Germanium-doped crystals: maximum gap near the Fermi level and distance to the site's neighbours

Below are the maximum gap near the Fermi level and distance to the site's neighbours of 9 germanium-doped crystals, as calculated using PBEsol in the unnamed code.

\begin{tabular}{lrrrr}
\hline
crystal & crystal structure & defect & max. gap near the Fermi level (eV) & mean distance to neighbours (Å) \\
\hline
CaFeP2O7 & P-1 & Ge-doped, cell of 44 atoms & 0.6 & 1.75 \\
Sn3N4 & P31c & Ge-doped, cell of 28 atoms & 0.3 & 1.87 \\
Ta2O5 & Cmmm & Ge-doped, cell of 28 atoms & 1.7 & 1.91 \\
Al2GaInN4 & Cm & Ge-doped, cell of 32 atoms & 1.3 & 1.91 \\
ScTaO4 & P2/c & Ge-doped, cell of 24 atoms & 1.5 & 2.35 \\
Al4Ga3AsP6 & R3m & Ge-doped, cell of 42 atoms & 0.7 & 2.39 \\
AlAgTe2 & I-42d & Ge-doped, cell of 32 atoms & 0.7 & 2.49 \\
TiO2 & I4\_1/amd & Ge-doped, cell of 30 atoms & 1.8 & 2.52 \\
Bi2Sb4Te7Se2 & P1 & Ge-doped, cell of 30 atoms & 0.2 & 2.94 \\
\hline
\end{tabular}

The largest maximum gap near the Fermi level belongs to Ge-doped TiO2 (1.8 eV) and the smallest to Ge-doped Bi2Sb4Te7Se2 (0.2 eV). In this table there is no clear relationship between maximum gap near the Fermi level and distance to the site's neighbours. Splitting the table, the 4 crystals that contain oxygen give a mean maximum gap near the Fermi level of 1.4 eV and the others 0.6 eV.